Using SIESTA with PBEsol, we computed the densities of states near the Fermi level for a set of 16 crystals that contain indium, listed in the table that follows. Structural relaxation was done in a separate step with r2SCAN, ahead of these calculations. One column, the mean atomic mass, is simply worked out from the formula rather than calculated.

| crystal | structure | DOS within 0.2 eV of the Fermi level (states/eV per atom) | mean atomic mass (u) |
|---|---|---|---|
| ScGaIn2N4 | I-4m2 | 0.01 | 50 |
| In2CdGeO6 | P-6m2 | 0.08 | 51 |
| AlIn3PN3 | P3m1 | 0.08 | 56 |
| Sc6In2O | Fm-3m | 1.06 | 57 |
| Ga2InAsN2 | Cm | 0.04 | 60 |
| HfIn2CdO6 | P-6m2 | 0.11 | 62 |
| GaInAsN | P3m1 | 0.10 | 68 |
| In5P3N2 | R3m | 0.09 | 70 |
| Al4InSb4N | R3m | 0.14 | 72 |
| Cr2In | I4/mmm | 0.91 | 73 |
| In3AsPN | P3m1 | 0.11 | 77 |
| Nb6AlIn | Pm-3 | 1.42 | 87 |
| In2Ru | Fddd | 0.13 | 110 |
| In4Ag3 | I4/mmm | 0.35 | 112 |
| ScInAu2 | Heusler | 0.45 | 138 |
| In2Au2PdSb | R3m | 0.42 | 142 |

Among these crystals, Nb6AlIn has the highest density of states near the Fermi level, at 1.42 states/eV per atom, while ScGaIn2N4 has the lowest density of states near the Fermi level, at 0.01 states/eV per atom. Crystals with a higher mean atomic mass mostly have a higher density of states near the Fermi level as well, though the trend is not strict.

An exception to this trend shows up with In3AsPN and Sc6In2O. Although In3AsPN has the higher mean atomic mass of the two (77 u against 57 u), its density of states near the Fermi level is lower, at 0.11 states/eV per atom against 1.06 states/eV per atom. Al4InSb4N and Cr2In have nearly the same mean atomic mass (72 u and 73 u), but their values of density of states near the Fermi level differ clearly: 0.14 states/eV per atom against 0.91 states/eV per atom.